## Point defects in crystals that contain gallium: calculated change in volume per atom and distance to the site's neighbours

Using VASP 6.6.1 at the rev-vdW-DF2 level, we have calculated the change in volume per atom and distance to the site's neighbours of 18 point defects in crystals that contain gallium. The results are collected in the table below.

\begin{tabular}{lrrrr}
\hline
crystal & crystal structure & defect & change in volume (\%) & mean distance to neighbours (Å) \\
\hline
GaS & P6\_3/mmc & Se-doped, cell of 32 atoms & 1.00 & 2.452 \\
GaIn3Se4 & P3m1 & 8.33\% Si & -0.87 & 2.457 \\
GaBP2 & R3m & Si-doped, cell of 28 atoms & -1.37 & 2.229 \\
GaInSe2 & P3m1 & Bi-doped, cell of 32 atoms & 1.52 & 2.929 \\
GaBSbN & R3m & Si-doped, cell of 28 atoms & 4.06 & 1.769 \\
Ga2TeSe & R3m & 25\% Bi, −1.2\% biaxial strain in the (0001) plane & 1.44 & 2.751 \\
Ga4Se3S & P3m1 & 25\% Si & -0.04 & 2.415 \\
Ga2SeS & P-6m2 & 25\% P & 0.05 & 2.292 \\
Ga2In2Se3S & P3m1 & Zn-doped, cell of 32 atoms & -2.46 & 2.442 \\
Ga3In5Se5S3 & Cm & 10\% Cd & -0.88 & 2.607 \\
GaIn3Se2S2 & Pm & 12.5\% Br & 0.78 & 2.831 \\
GaIn3Te2Se2 & P3m1 & Bi-doped, cell of 32 atoms & -0.35 & 2.933 \\
GaInTe2 & P3m1 & 16.7\% Br & -2.99 & 3.000 \\
GaTlTeSe & R3m & Br-doped, cell of 28 atoms & 0.02 & 2.736 \\
GaBS2 & P-6m2 & 12.5\% C, −1.2\% biaxial strain in the (0001) plane & -0.33 & 1.556 \\
GaSe & P-6m2 & Pb-doped, cell of 32 atoms & 2.29 & 2.777 \\
Ga8Se5S3 & P3m1 & 4.17\% Si & -0.61 & 2.394 \\
CrGaS2Br2 & Pmm2 & 25\% Hg & 3.17 & 2.738 \\
\hline
\end{tabular}

No clear relationship between the distance to the site's neighbours and the change in volume per atom emerges from this table. Among the 7 crystals that contain indium, the mean change in volume per atom is -0.75 %. The remaining crystals have a mean of 0.88 %. Comparing Br-doped GaTlTeSe with CrGaS2Br2 with 25% Hg, the distance to the site's neighbours is almost unchanged (2.736 Å and 2.738 Å), yet the change in volume per atom separates them clearly, with 0.02 % and 3.17 %. Of the crystals considered, Si-doped GaBSbN has the largest change in volume per atom, at 4.06 %, whereas GaInTe2 with 16.7% Br has the smallest, at -2.99 %.